**Elastic constant C44 and volume per atom for a set of crystals of three elements**

For 12 crystals of three elements, the elastic constant C44 and volume per atom given below were obtained from SevenNet-l3i5 calculations carried out in SevenNet.

```
crystal                    C44 (GPa)  volume per atom (Å³)
TiNbO4 (P-42_1m)                  73                11.545
Sn2TeS (P4/mmm)                   12                28.821
MgZnTe2 (P3m1)                    13                32.082
GeSb2O6 (R3)                      30                13.899
TaSi2C3 (P3m1)                    49                11.703
Ni6HgSn (R-3m)                    20                13.015
In7As3P4 (R3m)                    25                27.767
Co2RuMo (P4/mmm)                 145                12.537
Co4NiGe10 (I4/mmm)                25                14.846
NbPbO3 (cubic perovskite)         44                13.951
Si14GeSn (P-4m2)                  50                21.392
Zr4Ni7Ge6 (Im-3m)                 60                14.367
```

Co2RuMo and Sn2TeS mark the two ends of the elastic constant C44 range, at 145 GPa and 12 GPa respectively. A larger volume per atom is, for most entries, accompanied by a lower elastic constant C44. The trend does not hold for Si14GeSn and Ni6HgSn. Although the volume per atom of Si14GeSn, 21.392 Å³, is larger than that of Ni6HgSn, 13.015 Å³, the elastic constant C44 of Si14GeSn (50 GPa) is higher than that of Ni6HgSn (20 GPa).